Calculated values of the density, minimum direct gap and lattice parameter a are given below for 13 crystals of space group Pmm2 that contain sulfur. They were obtained with PBEsol, using VASP.

```
crystal,density (g/cm³),minimum direct gap (eV),a (Å)
Mg3HgTe3S,4.626,1.07,4.4553
MgZr2PbS6,3.717,1.67,4.3213
KScTeS,2.816,1.53,4.1529
Mg4TeSe2S,3.212,1.90,4.2536
HgPb3Te3S,8.223,0.40,4.4928
ZrHf3S8,6.189,0.67,4.3403
GaCuSeS,5.115,0.16,3.7801
Zn3HgTe3S,6.203,0.50,4.2701
SrSnS2,4.403,0.23,4.1434
Mg2ZnHgTe3S,5.165,0.61,4.3443
Ti2GaTlS6,3.886,0.85,4.7757
Zr3HfS8,4.920,0.84,4.3599
BeCdSeS,4.718,1.50,3.7504
```

At one end of the range lies HgPb3Te3S, with a density of 8.223 g/cm³, and at the other end lies KScTeS, with a density of 2.816 g/cm³. A tendency is seen for the density to decrease as the minimum direct gap increases: crystals with a larger minimum direct gap mostly show a lower density. Comparison of ZrHf3S8 with SrSnS2 shows a departure from this pattern. The minimum direct gap of ZrHf3S8 is larger (0.67 eV compared with 0.23 eV), whereas its density is higher (6.189 g/cm³ compared with 4.403 g/cm³). Averaged over the 4 crystals that contain mercury, the density amounts to 6.054 g/cm³. For the rest of the table the corresponding mean is 4.331 g/cm³.